Computed minimum optical phonon frequency, mean nearest-neighbour distance and maximum zone-centre phonon frequency without LO shift across crystals of space group P4/mmm

For 16 crystals of space group P4/mmm, minimum optical phonon frequency, mean nearest-neighbour distance and maximum zone-centre phonon frequency without LO shift were calculated with MACE 0.3.16 at the MACE-MPA-0 level, and the results are collected below.

\begin{tabular}{lrrr}
\hline
crystal & min. optical phonon at Γ (cm⁻¹) & mean nearest-neighbour distance (Å) & max. phonon at Γ, no LO shift (cm⁻¹) \\
\hline
In5Ag & 11.2 & 3.1783 & 105.8 \\
Zn4Bi2S & -136.0 & 2.7785 & 188.3 \\
Ti4Ag3Ir & -69.9 & 2.7502 & 218.4 \\
Co3Pt2Mo5 & 54.3 & 2.6369 & 219.0 \\
CoCu9Pt2 & 69.9 & 2.5824 & 225.1 \\
CuMo & 141.6 & 2.6047 & 225.2 \\
Ti2GaCuSe6 & -107.8 & 2.6494 & 232.9 \\
MgAlNi6C2 & 37.8 & 2.0388 & 597.4 \\
TaAlSn2O6 & -147.5 & 2.0901 & 648.1 \\
Hf2SnPb3O9 & -107.3 & 2.2376 & 731.3 \\
BaHfIn2O6 & -248.3 & 2.2229 & 733.3 \\
LuGa2BiO6 & -203.0 & 2.0745 & 751.8 \\
HfTi2Pb3O9 & -201.4 & 2.1532 & 766.7 \\
Zr2ZnPbO6 & -241.1 & 2.2541 & 785.9 \\
BaSr2Zr3O9 & -71.2 & 2.2745 & 792.4 \\
Na2ScTa2O8 & -285.8 & 2.1959 & 822.2 \\
\hline
\end{tabular}

In general, the maximum zone-centre phonon frequency without LO shift is lower where the minimum optical phonon frequency is higher, with some exceptions. For MgAlNi6C2 and Zn4Bi2S, things go the other way: MgAlNi6C2 leads in minimum optical phonon frequency with 37.8 cm⁻¹ against −136.0 cm⁻¹, but its maximum zone-centre phonon frequency without LO shift is higher, at 597.4 cm⁻¹ compared with 188.3 cm⁻¹. For minimum optical phonon frequency, the range runs from −285.8 cm⁻¹ for Na2ScTa2O8 up to 141.6 cm⁻¹ for CuMo. For the phonon frequencies listed here, any negative value denotes an imaginary frequency. Such a value means the structure, as set up, is not stable.